PBE calculations in VASP supplied the density, lattice parameter c and lattice parameter b of the 10 crystals of space group P2_12_12 that contain oxygen in the following table.

| crystal | density (g/cm³) | c (Å) | b (Å) |
|---|---|---|---|
| LuSbO4 | 7.7 | 5.9199 | 5.3097 |
| ZrHfO4 | 7.3 | 5.7934 | 5.2636 |
| HfSnO4 | 8.1 | 5.7913 | 5.2461 |
| ZrNbO4 | 5.5 | 5.7768 | 5.3075 |
| ZrTiO4 | 4.8 | 5.7039 | 5.1319 |
| HfTiO4 | 7.0 | 5.6773 | 5.1142 |
| GeSnO4 | 6.5 | 5.6248 | 5.1043 |
| ZrGeO4 | 5.7 | 5.5534 | 5.0797 |
| ZrSiO4 | 4.9 | 5.4466 | 4.9956 |
| SiGeO4 | 5.2 | 5.2557 | 4.6825 |

The largest lattice parameter b belongs to LuSbO4 (5.3097 Å) and the smallest to SiGeO4 (4.6825 Å). The lattice parameter b and the lattice parameter c broadly go together: crystals whose lattice parameter b is larger mostly have a larger lattice parameter c. The tendency fails for ZrNbO4 relative to ZrHfO4: the lattice parameter b is larger for ZrNbO4 (5.3075 Å, as against 5.2636 Å), whereas the lattice parameter c is smaller (5.7768 Å, as against 5.7934 Å).

It is usual for PBE to give slightly larger volumes than measurement, and correspondingly slightly lower densities.